Listed below are the calculated band gaps of 12 crystals of space group P1. The calculations were done with GLLB-SC in GPAW. The crystal structures used here had been relaxed beforehand with PBEsol. Unlike the other columns, the mean atomic mass does not come from the calculations but simply from the formula.

```
crystal       band gap (eV)  mean atomic mass (u)
GeSnBi2Te5            0.347                   139
TeSe5                 0.605                    87
Ga2CdSe4              1.488                    81
GePbSeS3              1.531                    76
Hf2Sn2SeS7            0.727                    75
MgZnCd2TeS3           2.808                    67
ZrHf3O8               7.264                    63
GeSnSeS3              3.219                    61
Si10Ge5Sn             0.817                    48
ZrHf2Si3N8            4.799                    46
Mg4SiGeSn2N8          3.539                    34
Si2As3PO14            5.076                    27
```

Among the crystals in the table, ZrHf3O8 has the largest band gap (7.264 eV) and GeSnBi2Te5 has the smallest band gap (0.347 eV). Looking down the table, one sees that the mean atomic mass mostly runs opposite to the band gap: crystals with a larger band gap usually have a lower mean atomic mass. A comparison of MgZnCd2TeS3 with Si10Ge5Sn runs against this tendency: MgZnCd2TeS3 has a larger band gap (2.808 eV against 0.817 eV), and yet its mean atomic mass, 67 u, is higher than the 48 u of Si10Ge5Sn. ZrHf3O8 and Mg4SiGeSn2N8 are likewise an exception, since ZrHf3O8 has the larger band gap, 7.264 eV compared with 3.539 eV, but a mean atomic mass that is higher: 63 u compared with 34 u. Averaged over the 3 crystals that contain hafnium, the band gap is 4.263 eV. For the others, the mean is 2.159 eV.